## Computed basal-plane Drude plasma energy and maximum zone-centre phonon frequency without LO shift in a set of crystals that contain copper

Calculations with PBEsol in the unnamed plane-wave code gave the basal-plane Drude plasma energy and maximum zone-centre phonon frequency without LO shift of 16 crystals that contain copper, which are collected in the table.

| crystal | basal-plane Drude plasma energy (eV) | max. phonon at Γ, no LO shift (cm⁻¹) |
|---|---|---|
| CuAg3 (I4/mmm) | 8.851 | 192.73 |
| La2CuPd (P4/mmm) | 5.099 | 112.33 |
| Al2Cu3Ag (P3m1) | 6.978 | 312.36 |
| TaAl2Cu (P4/mmm) | 4.909 | 373.93 |
| Cu2RuMo (P4/mmm) | 7.094 | 258.86 |
| Ti3Cu2Mo (P4/mmm) | 4.414 | 272.52 |
| TiCuRhW (P4mm) | 3.975 | 273.41 |
| CuAg (WC type) | 8.541 | 217.90 |
| Nb3AlCu2 (P4/mmm) | 6.231 | 316.30 |
| CuRu3 (P4/mmm) | 7.851 | 245.47 |
| Sr2NiCuSb2 (P-6m2) | 3.881 | 216.20 |
| Al2CuAu (P3m1) | 6.858 | 339.79 |
| Hf2AlCu (P4/mmm) | 4.620 | 290.80 |
| Cu2Rh (CdI2 type) | 6.813 | 252.35 |
| TiCu (P4/nmm) | 4.673 | 310.95 |
| Al3NiCuIr (P4mm) | 5.033 | 404.55 |

The highest maximum zone-centre phonon frequency without LO shift in the table is that of Al3NiCuIr, at 404.55 cm⁻¹, and the lowest is that of La2CuPd, at 112.33 cm⁻¹. A plot of the basal-plane Drude plasma energy against the maximum zone-centre phonon frequency without LO shift for these crystals would show no clear trend. The maximum zone-centre phonon frequency without LO shift of CuAg is 217.90 cm⁻¹ and that of Sr2NiCuSb2 is 216.20 cm⁻¹, almost equal. Their basal-plane Drude plasma energy, however, differs clearly: 8.541 eV against 3.881 eV. Of the crystals listed, 6 contain aluminium. Their mean maximum zone-centre phonon frequency without LO shift is 339.62 cm⁻¹, while that of the others is 235.27 cm⁻¹.